Crystals that contain fluorine: elastic constant C11, refractive index and effective electron mass

This memo covers 11 crystals that contain fluorine. For each, elastic constant C11, refractive index and effective electron mass were calculated with PBE, using Quantum ESPRESSO 7.5.

```
crystal                    C11 (GPa)  long-wavelength refractive index  electron mass (mₑ)
YF3 (ReO3 type)                190.4                             1.399               0.657
Sr3CdF8 (Pm-3m)                124.7                             1.535               0.593
BaSr3F8 (Pm-3m)                106.6                             1.500               0.520
KCdF3 (cubic perovskite)       105.1                             1.518               0.452
RbKCa2F6 (Fm-3m)               103.0                             1.440               0.542
CsCdF3 (cubic perovskite)       92.1                             1.616               0.411
CsCaF3 (cubic perovskite)       91.5                             1.521               0.459
NaF (rock salt)                 90.8                             1.364               0.565
CsSrF3 (cubic perovskite)       82.9                             1.484               0.473
KAgSnF6 (F-43m)                 56.5                             1.516               0.517
LiAgF2 (P3m1)                   51.1                             1.749               0.787
```

There is no clear trend between the refractive index and the effective electron mass here.